For this report I calculated the transverse speed of sound and elastic constant C11 of 15 crystals of space group P6_3/mmc with MACE-MPA-0, using MACE, and the results are collected in the table.

```
crystal    transverse speed of sound (km/s)  C11 (GPa)
In2CuSn3                               1.27       57.3
GdAlHg                                 2.15      148.1
AlInCd2O5                              2.36      168.5
Li2AgP                                 2.46      104.6
Hf2InN                                 2.56      238.8
ThAl3                                  2.62      135.5
Zr2RuC                                 2.71      239.9
Ti2InB                                 3.11      192.1
GaInO3                                 3.31      246.1
ScZn4AlO7                              3.39      237.6
Zr2SeC                                 3.60      271.1
Ti2AlB                                 3.69      158.1
AlInO3                                 3.95      271.9
TaB2                                   4.53      607.0
V3AlC2                                 5.05      389.1
```

There is a rough trend in the table. The crystals with a higher transverse speed of sound usually also have a higher elastic constant C11. I noticed at least one case that does not fit. With 3.69 km/s, the transverse speed of sound of Ti2AlB is higher than the 2.71 km/s of Zr2RuC, but the elastic constant C11 of Ti2AlB is lower, at 158.1 GPa against 239.9 GPa. At the top of the range for transverse speed of sound is V3AlC2 with 5.05 km/s, and at the bottom is In2CuSn3 with 1.27 km/s.